Values of electron affinity and minimum direct gap for 15 films with (110) faces. They were calculated in GPAW with HSE06@PBE. Relaxation of the structures was done earlier, with PBEsol.

| crystal | crystal structure | film | electron affinity (eV) | minimum direct gap (eV) |
|---|---|---|---|---|
| GaPO4(110) | C222_1 | 5.0 Å | 3.330 | 6.415 |
| CsRbCl2(110) | P4/mmm | 6.7 Å | 0.954 | 5.773 |
| GaAs(110) | zinc blende | 12.1 Å | 3.765 | 1.631 |
| CsI(110) | rock salt | 13.5 Å | 1.392 | 4.403 |
| SrF2(110) | fluorite | 8.2 Å | 0.822 | 7.566 |
| AlAgSe2(110) | I-42d | 10.4 Å | 3.847 | 2.700 |
| BPC2(110) | P222_1 | 14.3 Å | 4.380 | 0.908 |
| MgS(110) | rock salt | 11.0 Å | 2.997 | 2.805 |
| CsTlICl(110) | P4mm | 10.2 Å | 1.874 | 3.414 |
| BeSnP2(110) | – | 10 Å, P at the surface | 4.562 | 1.372 |
| TaBiO4(110) | I4_1/amd | 5.3 Å | 3.885 | 4.677 |
| Ge2N2O(110) | Cmc2_1 | 19.7 Å | 4.095 | 3.569 |
| Ga2AsP(110) | I-42d | 5.9 Å | 4.688 | 1.158 |
| GaAgTe2(110) | I-42d | 4.4 Å | 3.463 | 2.645 |
| Rb2Se3(110) | Cmc2_1 | 18.7 Å | 2.932 | 1.596 |

Electron affinity ranges from 0.822 eV for SrF2(110) to 4.688 eV for Ga2AsP(110). A larger minimum direct gap mostly goes with a smaller electron affinity in this table. An example that breaks the trend is TaBiO4(110), whose minimum direct gap of 4.677 eV is larger than the 1.596 eV of Rb2Se3(110), but whose electron affinity of 3.885 eV is larger than the 2.932 eV of Rb2Se3(110). Ge2N2O(110) and GaAgTe2(110) do not follow the trend either. The minimum direct gap of Ge2N2O(110) (3.569 eV) is larger than that of GaAgTe2(110) (2.645 eV), but the electron affinity of Ge2N2O(110) (4.095 eV) is larger than the electron affinity of GaAgTe2(110) (3.463 eV). The 3 crystals that contain caesium have a mean electron affinity of 1.407 eV. The others have a mean electron affinity of 3.564 eV.